**The density of states near the Fermi level and outward shift of the neighbours of point defects in crystals that contain titanium**

The table brings together 11 point defects in crystals that contain titanium and their density of states near the Fermi level and outward shift of the neighbours, every figure the result of a calculation with PBE, run in Quantum ESPRESSO.

```json
[
  {"crystal": "Hf2TiCN2", "crystal structure": "P3m1", "defect": "C vacancy, cell of 23 atoms", "DOS within 0.4 eV of the Fermi level (states/eV per atom)": 0.32, "mean outward shift of neighbours (Å)": 0.08},
  {"crystal": "ZrTi2O", "crystal structure": "Cmmm", "defect": "Zr vacancy (4-fold site), cell of 31 atoms", "DOS within 0.4 eV of the Fermi level (states/eV per atom)": 0.83, "mean outward shift of neighbours (Å)": 0.08},
  {"crystal": "HfTi2NbN4", "crystal structure": "P3m1", "defect": "Nb vacancy, cell of 31 atoms", "DOS within 0.4 eV of the Fermi level (states/eV per atom)": 0.37, "mean outward shift of neighbours (Å)": 0.07},
  {"crystal": "Ti2NbN3", "crystal structure": "Immm", "defect": "N vacancy (site 2 of 2), cell of 29 atoms", "DOS within 0.4 eV of the Fermi level (states/eV per atom)": 0.44, "mean outward shift of neighbours (Å)": 0.07},
  {"crystal": "ZrTiNbN3", "crystal structure": "I4mm", "defect": "Nb-on-Ti antisite, −1% biaxial strain in the (001) plane, cell of 30 atoms", "DOS within 0.4 eV of the Fermi level (states/eV per atom)": 0.39, "mean outward shift of neighbours (Å)": 0.05},
  {"crystal": "TiMo3N4", "crystal structure": "P-6m2", "defect": "Mo vacancy (site 2 of 2), cell of 31 atoms", "DOS within 0.4 eV of the Fermi level (states/eV per atom)": 0.42, "mean outward shift of neighbours (Å)": 0.04},
  {"crystal": "Ti2N", "crystal structure": "I4_1/amd", "defect": "N vacancy, cell of 29 atoms", "DOS within 0.4 eV of the Fermi level (states/eV per atom)": 0.61, "mean outward shift of neighbours (Å)": 0.02},
  {"crystal": "Ti3NbB4", "crystal structure": "Pm", "defect": "Nb-on-Ti antisite (site 2 of 3), −2.4% biaxial strain in the (010) plane, cell of 32 atoms", "DOS within 0.4 eV of the Fermi level (states/eV per atom)": 0.45, "mean outward shift of neighbours (Å)": 0.02},
  {"crystal": "Ti2AlN", "crystal structure": "P6_3/mmc", "defect": "Al vacancy, cell of 31 atoms", "DOS within 0.4 eV of the Fermi level (states/eV per atom)": 0.56, "mean outward shift of neighbours (Å)": -0.01},
  {"crystal": "Ti2Cd", "crystal structure": "I4/mmm", "defect": "Ti vacancy, cell of 26 atoms", "DOS within 0.4 eV of the Fermi level (states/eV per atom)": 0.92, "mean outward shift of neighbours (Å)": -0.02},
  {"crystal": "TiWSi4", "crystal structure": "F222", "defect": "Si vacancy (next to 5 Si, 3 Ti and 2 W), cell of 35 atoms", "DOS within 0.4 eV of the Fermi level (states/eV per atom)": 0.34, "mean outward shift of neighbours (Å)": -0.04}
]
```

Of all the crystals here, the Ti vacancy in Ti2Cd has the highest density of states near the Fermi level, at 0.92 states/eV per atom, and the C vacancy in Hf2TiCN2 the lowest density of states near the Fermi level, at 0.32 states/eV per atom. The density of states near the Fermi level and the outward shift of the neighbours show no clear relation to each other here. The 7 crystals that contain nitrogen have a mean density of states near the Fermi level of 0.44 states/eV per atom, against 0.64 states/eV per atom for the rest.